Calculated density, formation energy and lattice parameter a of crystals of space group Pmm2 that contain iodine

Calculations with MACE-MPA-0+D3(BJ) in MACE 0.3.16 gave the density, formation energy and lattice parameter a shown here. The set covers 8 crystals of space group Pmm2 that contain iodine.

| crystal | density (g/cm³) | formation energy (eV/atom) | a (Å) |
|---|---|---|---|
| CdHg3I8 | 5.934 | −0.67 | 4.4109 |
| CdHg3I5Br3 | 5.824 | −0.72 | 4.3151 |
| CdHg3I3Br5 | 5.753 | −0.74 | 4.3119 |
| CdHg3I2Br6 | 5.677 | −0.77 | 4.2510 |
| MgCdI2Br2 | 4.288 | −1.23 | 4.2071 |
| MgZnI2Br2 | 4.217 | −1.24 | 4.0657 |
| La2HSe2I | 5.662 | −1.68 | 3.9892 |
| ZrTiI2N2 | 5.159 | −1.46 | 3.5778 |

- The lattice parameter a is largest for CdHg3I8 and smallest for ZrTiI2N2. The two values are 4.4109 Å and 3.5778 Å.
- A larger lattice parameter a usually goes with a higher formation energy in this table.
- The trend fails for La2HSe2I against ZrTiI2N2. Lattice parameter a: 3.9892 Å and 3.5778 Å. Formation energy: −1.68 eV/atom and −1.46 eV/atom. The formation energy of La2HSe2I is lower despite the larger lattice parameter a.
- The 5 crystals that contain cadmium have a mean lattice parameter a of 4.2992 Å. The rest average 3.8776 Å.

Calculations like these do not tell whether a crystal can actually be made. Several of the crystals here exist only on paper.